### Computed maximum zone-centre phonon frequency without LO shift and Fermi velocity of crystals that contain tantalum

Collected below are the maximum zone-centre phonon frequency without LO shift and Fermi velocity of 13 crystals that contain tantalum, obtained from PBE calculations carried out with GPAW. Strictly speaking, the mean atomic mass is not an outcome of the calculations but a consequence of the composition given by the formula.

```
crystal               max. phonon at Γ, no LO shift (cm⁻¹)  mean Fermi velocity (×10⁵ m/s)  mean atomic mass (u)
Ta3Nb (Cmmm)                                         156.8                           4.445                   159
TaNb3 (Fm-3m)                                        203.2                           5.209                   115
Ta2OsMo (Heusler)                                    226.2                           5.192                   162
TaNbMo2 (Heusler)                                    238.4                           7.569                   116
TaP (rock salt)                                      262.6                           7.218                   106
TaSiGe2 (P-4m2)                                      312.6                           3.434                    89
TaAl3 (Cu3Au type)                                   329.1                           5.632                    65
TaSi (rock salt)                                     356.1                           6.391                   105
Ta2Si (antifluorite)                                 357.0                           5.518                   130
TaP (NiAs type)                                      414.6                           3.714                   106
TaB (rock salt)                                      582.9                           6.106                    96
TiTaC (P3m1)                                         625.1                           2.591                    80
TaSiC2 (R3m)                                         704.8                           3.636                    58
```

Of the crystals listed, TaSiC2 has the highest maximum zone-centre phonon frequency without LO shift, at 704.8 cm⁻¹, and Ta3Nb the lowest, at 156.8 cm⁻¹. Broadly speaking, mean atomic mass and maximum zone-centre phonon frequency without LO shift move in opposite directions: the crystals whose mean atomic mass is higher mostly show a lower maximum zone-centre phonon frequency without LO shift. A comparison of Ta2Si with TaP (rock salt) runs the other way. With 130 u against 106 u, the mean atomic mass of Ta2Si is higher, while its maximum zone-centre phonon frequency without LO shift, 357.0 cm⁻¹ against 262.6 cm⁻¹, is higher. A mean maximum zone-centre phonon frequency without LO shift of 199.5 cm⁻¹ holds for the 3 crystals that contain niobium, and one of 417.1 cm⁻¹ for all other entries.